The table lists the band gap and effective electron mass of 6 crystals of four elements, calculated with r2SCAN+rVV10 in VASP. The crystal structures had been relaxed with PBE beforehand. The column of mean atomic mass is derived from the formula and is not a result of the calculations.

```json
[
  {"crystal": "MgScGaO4", "structure": "R3m", "band gap (eV)": 3.604, "mean atomic mass (u)": 29, "electron mass (mₑ)": 0.424},
  {"crystal": "ScAlGa2N4", "structure": "Pm", "band gap (eV)": 2.995, "mean atomic mass (u)": 33, "electron mass (mₑ)": 0.262},
  {"crystal": "SrLuCuS3", "structure": "Cmcm", "band gap (eV)": 1.571, "mean atomic mass (u)": 70, "electron mass (mₑ)": 0.584},
  {"crystal": "CdHgPCl", "structure": "Pmm2", "band gap (eV)": 1.174, "mean atomic mass (u)": 95, "electron mass (mₑ)": 0.199},
  {"crystal": "MgCd2Te2Se", "structure": "P3m1", "band gap (eV)": 0.920, "mean atomic mass (u)": 97, "electron mass (mₑ)": 0.115},
  {"crystal": "LuAlGa2Se6", "structure": "R3", "band gap (eV)": 0.597, "mean atomic mass (u)": 82, "electron mass (mₑ)": 0.078}
]
```

The largest band gap belongs to MgScGaO4 (3.604 eV), the smallest band gap to LuAlGa2Se6 (0.597 eV). The band gap and the effective electron mass tend to rise together. Compare MgScGaO4 with SrLuCuS3: the band gap is 3.604 eV and 1.571 eV, so MgScGaO4 has the larger band gap. The effective electron mass of MgScGaO4 (0.424 mₑ) is nevertheless smaller than that of SrLuCuS3 (0.584 mₑ). The 3 crystals that contain gallium have a mean band gap of 2.399 eV. The others have a mean of 1.222 eV.